### Results for phosphorus-doped crystals: substitution energy and change in volume per atom

Each of the 21 phosphorus-doped crystals in the table was calculated with rev-vdW-DF2 in VASP, and the rows give the resulting substitution energy and change in volume per atom.

```
crystal	crystal structure	defect	substitution energy (eV)	change in volume (%)
AlClO	Pmmn	P-doped, cell of 24 atoms	8.991	5.496
ZrCl3	P6_3/mcm	P-doped, cell of 24 atoms	2.436	1.768
NbSe2	P-6m2	P-doped, cell of 36 atoms	1.314	-0.432
Mo2Te3S	P3m1	P-doped, cell of 24 atoms	1.194	-0.494
GaS	P6_3/mmc	P-doped, cell of 32 atoms	1.909	-0.503
Sb2Se3	Pnma	P-doped, cell of 40 atoms	1.375	-0.582
NbWTeSe3	P3m1	P-doped, −1% biaxial strain in the (0001) plane, cell of 24 atoms	1.046	-1.006
Ge2As2Te5	P-3m1	P-doped, cell of 36 atoms	1.082	-1.028
WTeSe	P-6m2	P-doped, cell of 24 atoms	0.945	-1.327
TiMoSe2S2	P3m1	P-doped, cell of 24 atoms	1.701	-1.350
Sb4Te5Se	R3m	P-doped, cell of 40 atoms	1.005	-1.362
Hf4TeSe7	P3m1	P-doped, cell of 36 atoms	1.781	-1.429
TiPtSe2S2	P-3m1	P-doped, cell of 24 atoms	1.641	-1.505
WMoTe2SeS	P3m1	P-doped, cell of 24 atoms	0.945	-1.540
TiMoTe3Se	P3m1	P-doped, cell of 24 atoms	0.989	-1.576
ZrHf3Se8	P2/m	P-doped, cell of 24 atoms	1.754	-1.887
SnO	P4/nmm	P-doped, cell of 32 atoms	1.135	-1.915
MoSnSe4	P-6m2	P-doped, cell of 24 atoms	0.907	-2.203
WMoTe2S2	P-6m2	P-doped, cell of 24 atoms	0.014	-2.292
PbSb2Te4	R-3m	P-doped, cell of 28 atoms	0.928	-2.488
PdPtSe4	P2_1/c	P-doped, cell of 24 atoms	-0.237	-7.323
```

As a rule, where the substitution energy is higher, the change in volume per atom is larger too. The tendency does not hold for P-doped ZrHf3Se8 compared with P-doped NbWTeSe3. With 1.754 eV its substitution energy is higher than the 1.046 eV of P-doped NbWTeSe3, while its change in volume per atom of -1.887 % is smaller than -1.006 %. The highest substitution energy in this set belongs to P-doped AlClO (8.991 eV) and the lowest to P-doped PdPtSe4 (-0.237 eV).

The defect energies are given for neutral defects, with atoms exchanged with the pure elements.